# Films with (11-20) faces: minimum direct gap and electron affinity

Below are minimum direct gap and electron affinity of 7 films with (11-20) faces. None of the values is measured. They were computed in the unnamed code with HISS+SOC. The geometries are HSE06-relaxed.

```
crystal	crystal structure	film	minimum direct gap (eV)	electron affinity (eV)
GaCdSbSe(11-20)	R3m	10.8 Å	1.85	3.66
ScInSe2(11-20)	R3m	3.8 Å	2.93	3.22
CdSnO3(11-20)	R3c	11.1 Å	3.12	4.97
Hf2CN4(11-20)	P-3m1	3.5 Å	3.13	2.66
Zn4CdTeSe4(11-20)	R3m	4.1 Å	3.51	3.05
InBiO3(11-20)	R3c	8.8 Å	4.02	3.28
BaNiF6(11-20)	R-3m	11.0 Å	4.73	6.72
```

In this set, the minimum direct gap does not follow the electron affinity in any clear way. Mean minimum direct gap: 2.76 eV for the 3 crystals that contain selenium, 3.75 eV for all others. No crystal here exceeds BaNiF6(11-20) in minimum direct gap, at 4.73 eV. None falls below GaCdSbSe(11-20), at 1.85 eV.